**A comparison of crystals of space group I4/m by band gaps**

I used GPAW with HSE06@PBE to calculate the band gaps for 10 crystals of space group I4/m. The table gives the values I obtained. The atomic positions and cell shapes come from a relaxation that I had done before with r2SCAN. The mean atomic mass follows from the formula of each crystal and was not obtained from the calculations.

```
crystal    band gap (eV)  mean atomic mass (u)
Ba2NbBiO6           3.56                 67.25
Ca2NbBiO6           3.36                 47.80
Sr2TaInO6           6.06                 56.70
Sr2CaWO6            4.90                 49.52
Ga2Te5              1.56                111.06
Sr2NbBiO6           3.48                 57.31
Ca2TaInO6           5.74                 47.19
Ba2WPbO6            3.25                 76.17
TaInPb2O6           3.37                 80.62
NbPb2BiO6           2.24                 81.23
```

The band gap and the mean atomic mass mostly move in opposite directions: when the band gap is larger, the mean atomic mass is usually lower. I noticed at least one case that does not fit. With 3.56 eV, the band gap of Ba2NbBiO6 is larger than the 3.36 eV of Ca2NbBiO6, but the mean atomic mass of Ba2NbBiO6 is higher, at 67.25 u against 47.80 u. I also looked at the series Ca2NbBiO6 3.36 eV, Sr2NbBiO6 3.48 eV, Ba2NbBiO6 3.56 eV. Here a single element is replaced by the next one down its group, and each replacement raises the band gap. For the 3 crystals that contain indium, I got a mean band gap of 5.06 eV, compared with 3.19 eV for all other crystals in the table.

Whether all of these crystals can be made is not something calculations of this kind can show, and some are known only on paper.